# Crystals of space group P4_12_12, calculated band gap, lattice parameter c and volume per atom

For 6 crystals of space group P4_12_12, the band gap, lattice parameter c and volume per atom given below were calculated with PBE, using the unnamed plane-wave code.

```
crystal	band gap (eV)	c (Å)	volume per atom (Å³)
GeO2	3.3	7.305	15.813
SnF2	3.3	8.584	19.994
NaAlO2	3.6	7.082	12.920
LiAlO2	4.6	6.297	10.735
SiO2	5.5	7.095	15.256
CO2	6.6	5.645	7.798
```

The table shows a tendency for the volume per atom and the band gap to vary in opposite directions. SiO2 departs from this tendency: its volume per atom is larger than that of NaAlO2 (15.256 Å³ against 12.920 Å³), yet its band gap is larger (5.5 eV against 3.6 eV).